## Crystals of space group Imm2 that contain oxygen: calculated refractive index and volume per atom

We calculate the refractive index and volume per atom of 12 crystals of space group Imm2 that contain oxygen with PBEsol in VASP, and the table below gives the results.

| crystal | long-wavelength refractive index | volume per atom (Å³) |
|---|---|---|
| MgSiO3 | 1.83 | 8.65 |
| ZnSiO3 | 2.02 | 8.77 |
| ScAl2GaO6 | 2.07 | 9.34 |
| LiNO2 | 1.68 | 10.07 |
| SiGeSn2O8 | 2.07 | 10.43 |
| HfSiGeSnO8 | 2.10 | 10.44 |
| LaYAl2O6 | 2.12 | 10.47 |
| SiGeSnCO8 | 1.87 | 11.74 |
| CaSc2TiO6 | 2.17 | 12.03 |
| NaPO2 | 1.77 | 15.36 |
| CsRb5O6 | 1.69 | 22.34 |
| Cs5RbO6 | 1.79 | 24.82 |

Of all entries, Cs5RbO6 shows the largest volume per atom (24.82 Å³) and MgSiO3 the smallest volume per atom (8.65 Å³). No clear tendency connects refractive index and volume per atom in the table. The mean volume per atom comes to 10.01 Å³ for the 5 crystals that contain silicon and to 14.92 Å³ for the others.